So far, 15 crystals that contain indium have been calculated with PBEsol in VASP 6.6.1, and their density, mean nearest-neighbour distance and formation energy are listed in the table. As for the mean atomic mass, it is given by the formula rather than computed.

```json
[
  {"crystal": "In2Au2Se3O3", "structure": "C2", "density (g/cm³)": 8.2, "mean nearest-neighbour distance (Å)": 2.18, "formation energy (eV/atom)": -0.515, "mean atomic mass (u)": 90.85},
  {"crystal": "YSc3InN5", "structure": "Cmmm", "density (g/cm³)": 5.6, "mean nearest-neighbour distance (Å)": 2.25, "formation energy (eV/atom)": -1.530, "mean atomic mass (u)": 40.86},
  {"crystal": "Ga3InTe2S4", "structure": "Cm", "density (g/cm³)": 4.4, "mean nearest-neighbour distance (Å)": 2.37, "formation energy (eV/atom)": -0.537, "mean atomic mass (u)": 70.74},
  {"crystal": "Al2GaInSbAsP2", "structure": "Pm", "density (g/cm³)": 4.3, "mean nearest-neighbour distance (Å)": 2.45, "formation energy (eV/atom)": -0.249, "mean atomic mass (u)": 62.14},
  {"crystal": "Ga5InAs6", "structure": "P3m1", "density (g/cm³)": 5.4, "mean nearest-neighbour distance (Å)": 2.47, "formation energy (eV/atom)": -0.268, "mean atomic mass (u)": 76.08},
  {"crystal": "Al2GaInSbAs3", "structure": "Pm", "density (g/cm³)": 4.7, "mean nearest-neighbour distance (Å)": 2.52, "formation energy (eV/atom)": -0.224, "mean atomic mass (u)": 73.13},
  {"crystal": "GaIn5Sb3AsP2", "structure": "Pm", "density (g/cm³)": 5.4, "mean nearest-neighbour distance (Å)": 2.61, "formation energy (eV/atom)": -0.096, "mean atomic mass (u)": 95.50},
  {"crystal": "Al3Ga2In5Sb6As4", "structure": "Pm", "density (g/cm³)": 5.2, "mean nearest-neighbour distance (Å)": 2.61, "formation energy (eV/atom)": -0.137, "mean atomic mass (u)": 91.24},
  {"crystal": "ZnInSbTe", "structure": "R3m", "density (g/cm³)": 5.7, "mean nearest-neighbour distance (Å)": 2.67, "formation energy (eV/atom)": -0.196, "mean atomic mass (u)": 107.39},
  {"crystal": "Al11In", "structure": "Amm2", "density (g/cm³)": 3.3, "mean nearest-neighbour distance (Å)": 2.82, "formation energy (eV/atom)": 0.053, "mean atomic mass (u)": 34.30},
  {"crystal": "In3AgAu2", "structure": "P3m1", "density (g/cm³)": 11.3, "mean nearest-neighbour distance (Å)": 2.84, "formation energy (eV/atom)": -0.004, "mean atomic mass (u)": 141.04},
  {"crystal": "In3W", "structure": "Fm-3m", "density (g/cm³)": 10.6, "mean nearest-neighbour distance (Å)": 2.99, "formation energy (eV/atom)": 0.884, "mean atomic mass (u)": 132.07},
  {"crystal": "LuMgGa3In3", "structure": "P-4m2", "density (g/cm³)": 7.6, "mean nearest-neighbour distance (Å)": 3.02, "formation energy (eV/atom)": -0.206, "mean atomic mass (u)": 94.11},
  {"crystal": "InBi", "structure": "NiAs type", "density (g/cm³)": 9.0, "mean nearest-neighbour distance (Å)": 3.12, "formation energy (eV/atom)": 0.073, "mean atomic mass (u)": 161.90},
  {"crystal": "InSn", "structure": "C2/m", "density (g/cm³)": 7.4, "mean nearest-neighbour distance (Å)": 3.30, "formation energy (eV/atom)": -0.006, "mean atomic mass (u)": 116.76}
]
```

At 0.884 eV/atom, the formation energy of In3W is the highest in the set, while YSc3InN5 comes lowest with −1.530 eV/atom. Looking across the table, formation energy and mean nearest-neighbour distance tend to rise together, although the trend is not strict. Against this trend, GaIn5Sb3AsP2 has a higher formation energy than LuMgGa3In3 (−0.096 eV/atom and −0.206 eV/atom), but its mean nearest-neighbour distance of 2.61 Å is smaller than the 3.02 Å of LuMgGa3In3. In the comparison of In3W with InSn, we found a further exception. Here In3W has the higher formation energy (0.884 eV/atom versus −0.006 eV/atom for InSn), and still its mean nearest-neighbour distance is smaller (2.99 Å versus 3.30 Å).

Some of these crystals exist only on paper, and calculations like these do not tell whether all of them can be made.